### Density and density of states near the Fermi level across crystals of space group Imm2

Below are calculated values of the density and density of states near the Fermi level for 11 crystals of space group Imm2. The method throughout was PBEsol, run in Quantum ESPRESSO 7.5. The column of mean atomic mass comes from the chemical formula, not from the calculations.

```
crystal      density (g/cm³)  DOS within 0.2 eV of the Fermi level (states/eV per atom)  mean atomic mass (u)
HfTaW2Mo2             14.753                                                      0.517                153.17
Ta2AsP                11.955                                                      0.135                116.95
Ru3Mo                 12.043                                                      0.844                 99.79
Bi3N5                  9.656                                                      0.315                 87.12
V4Ru4N                 9.145                                                      0.881                 69.12
AlIn2SbN2              5.976                                                      0.252                 67.73
Al2Ga3Sb3N2            5.435                                                      0.154                 65.64
TaNbCrN3              10.280                                                      0.565                 61.31
V4Ni4N                 7.585                                                      1.135                 50.28
NaTi2O4                3.609                                                      0.174                 26.10
AlB2P2N                3.001                                                      0.130                 20.76
```

The density is highest for HfTaW2Mo2 (14.753 g/cm³) and lowest for AlB2P2N (3.001 g/cm³). Density and mean atomic mass broadly go together here: a higher density usually comes with a higher mean atomic mass. TaNbCrN3 goes against this: its density is higher than that of V4Ru4N (10.280 g/cm³ against 9.145 g/cm³), yet its mean atomic mass is lower (61.31 u against 69.12 u). V4Ru4N is less dense than TaNbCrN3 despite its heavier atoms, because they take up more room (12.55 Å³ per atom against 9.90 Å³). A further case: V4Ni4N has a higher density than Al2Ga3Sb3N2 (7.585 g/cm³ as opposed to 5.435 g/cm³), and yet the mean atomic mass of V4Ni4N, 50.28 u, is lower than that of Al2Ga3Sb3N2, 65.64 u. Why is Al2Ga3Sb3N2 less dense than V4Ni4N when its atoms are heavier? Its volume per atom is 20.05 Å³, against 11.01 Å³, and that more than cancels the extra mass. Averaged over the 3 crystals that contain tantalum, the density is 12.329 g/cm³. For the remainder the average is 7.056 g/cm³.